A table of electron affinity, minimum direct gap and ionisation energy for films that contain tellurium

In this example we consider 14 films that contain tellurium. For each of them the electron affinity, minimum direct gap and ionisation energy were calculated at the LDA level using GPAW, and the results are collected in the following table. The geometry of each crystal was fixed in advance by a relaxation with PBEsol.

```json
[
  {"crystal": "MgCdTe2(110)", "crystal structure": "I-42d", "film": "9.1 Å", "electron affinity (eV)": 3.903, "minimum direct gap (eV)": 1.89, "ionisation energy (eV)": 5.8},
  {"crystal": "Pb3Te2S(100)", "crystal structure": "I4/mmm", "film": "8.9 Å", "electron affinity (eV)": 4.095, "minimum direct gap (eV)": 0.76, "ionisation energy (eV)": 4.8},
  {"crystal": "MgZn2CdTe4(010)", "crystal structure": "Cm", "film": "4.4 Å", "electron affinity (eV)": 3.173, "minimum direct gap (eV)": 2.48, "ionisation energy (eV)": 5.7},
  {"crystal": "As2Te2S(010)", "crystal structure": "Cm", "film": "3.9 Å", "electron affinity (eV)": 4.378, "minimum direct gap (eV)": 1.23, "ionisation energy (eV)": 5.6},
  {"crystal": "Zn2TeSe(11-20)", "crystal structure": "P3m1", "film": "8.3 Å", "electron affinity (eV)": 3.822, "minimum direct gap (eV)": 1.90, "ionisation energy (eV)": 5.7},
  {"crystal": "HgTe(110)", "crystal structure": "–", "film": "12 Å, Te at the surface", "electron affinity (eV)": 4.601, "minimum direct gap (eV)": 0.36, "ionisation energy (eV)": 5.0},
  {"crystal": "ZnBeTeS(010)", "crystal structure": "Cm", "film": "7.7 Å", "electron affinity (eV)": 3.416, "minimum direct gap (eV)": 2.62, "ionisation energy (eV)": 5.9},
  {"crystal": "ZnCdTe2(11-20)", "crystal structure": "R3m", "film": "8.9 Å", "electron affinity (eV)": 3.889, "minimum direct gap (eV)": 1.56, "ionisation energy (eV)": 5.5},
  {"crystal": "TeS2(10-11)", "crystal structure": "–", "film": "10 Å, S at the surface", "electron affinity (eV)": 5.249, "minimum direct gap (eV)": 0.49, "ionisation energy (eV)": 5.5},
  {"crystal": "Bi4Te3S3(010)", "crystal structure": "Cm", "film": "4.2 Å", "electron affinity (eV)": 3.476, "minimum direct gap (eV)": 1.35, "ionisation energy (eV)": 4.8},
  {"crystal": "GaAgTe2(110)", "crystal structure": "I-42d", "film": "11.1 Å", "electron affinity (eV)": 4.243, "minimum direct gap (eV)": 1.15, "ionisation energy (eV)": 5.4},
  {"crystal": "MgZnCdTe3(10-10)", "crystal structure": "P6_3mc", "film": "11.6 Å", "electron affinity (eV)": 4.056, "minimum direct gap (eV)": 1.48, "ionisation energy (eV)": 5.5},
  {"crystal": "InAuTe2(11-20)", "crystal structure": "P3m1", "film": "4.5 Å", "electron affinity (eV)": 3.884, "minimum direct gap (eV)": 1.72, "ionisation energy (eV)": 5.3},
  {"crystal": "Al2TeC(11-20)", "crystal structure": "R3m", "film": "3.6 Å", "electron affinity (eV)": 3.816, "minimum direct gap (eV)": 1.59, "ionisation energy (eV)": 5.2}
]
```

If we separate the 5 crystals that contain zinc from the rest, we find an average ionisation energy of 5.7 eV for this group and 5.3 eV for the remaining crystals. The table suggests a connection between minimum direct gap and ionisation energy. Crystals with a larger minimum direct gap usually show a higher ionisation energy as well. The tendency does not hold for every pair. Compare InAuTe2(11-20) and As2Te2S(010): InAuTe2(11-20) has the larger minimum direct gap (1.72 eV against 1.23 eV), while its ionisation energy is lower (5.3 eV against 5.6 eV). The same kind of deviation appears for Bi4Te3S3(010) and TeS2(10-11). The minimum direct gap is larger for Bi4Te3S3(010) (1.35 eV) than for TeS2(10-11) (0.49 eV), and yet Bi4Te3S3(010) has the lower ionisation energy, 4.8 eV compared with 5.5 eV.